What follows is a table of 9 films that contain tungsten. The surface energy, work function and density of states near the Fermi level given for each were calculated in Quantum ESPRESSO with PBEsol.

| crystal | crystal structure | film | surface energy (J/m²) | work function (eV) | DOS within 0.2 eV of the Fermi level (states/eV per atom) |
|---|---|---|---|---|---|
| HfWO4(101) | P4/mmm | 8.6 Å | 1.07 | 3.832 | 0.537 |
| CuW(100) | P4/nmm | 9.5 Å | 2.75 | 4.114 | 0.585 |
| W2Mo(001) | Fmmm | 20.0 Å | 3.49 | 4.893 | 0.611 |
| WMo6(11-20) | R-3 | 11.7 Å | 3.34 | 4.306 | 0.725 |
| TaW(010) | Cmme | 9.2 Å | 3.03 | 4.921 | 0.774 |
| CoWP(010) | Pnma | 3.7 Å | 2.66 | 4.638 | 0.971 |
| W2Mo3(010) | Fmmm | 6.7 Å | 3.42 | 4.887 | 0.993 |
| NbW2(10-10) | P-3m1 | 3.9 Å | 3.56 | 4.471 | 1.034 |
| NbWMo(100) | Fmm2 | 6.3 Å | 3.76 | 4.010 | 1.397 |

A higher surface energy mostly goes together with a higher density of states near the Fermi level in this table, although some crystals depart from this. Compare W2Mo(001) with CoWP(010). The surface energy is 3.49 J/m² for W2Mo(001) and 2.66 J/m² for CoWP(010), so that of W2Mo(001) is higher. Even so, the density of states near the Fermi level of W2Mo(001), 0.611 states/eV per atom, is lower than that of CoWP(010), 0.971 states/eV per atom. The surface energy spans a range from 1.07 J/m² for HfWO4(101) up to 3.76 J/m² for NbWMo(100).